# Calculated densities of states near the Fermi level for crystals of two elements

This table holds the calculated densities of states near the Fermi level of 9 crystals of two elements. The calculations were done in GPAW 26.7.0 at the PBE+D3(BJ) level. For the geometry, we used structures that had already been relaxed with PBE. Unlike the other columns, the mean atomic mass is simply worked out from the formula.

```
crystal	mean atomic mass (u)	DOS within 0.2 eV of the Fermi level (states/eV per atom)
InAu2 (Amm2)	169.59	0.274
Ga2Au (antifluorite)	112.14	0.319
Al2Cu (I4/mcm)	39.17	0.346
LiAl3 (Cu3Au type)	21.97	0.316
Cu2Sb (P4/nmm)	82.95	0.308
Au5Sn (R32)	183.93	0.286
Ga3Sn (Cm)	81.97	0.282
Hg2Bi (cubic Laves)	203.39	0.515
Cu2As (P4/nmm)	67.34	0.355
```

Hg2Bi has the highest density of states near the Fermi level of all entries (0.515 states/eV per atom), while InAu2 has the lowest (0.274 states/eV per atom). Knowing the mean atomic mass of a crystal here does not tell you much about its density of states near the Fermi level.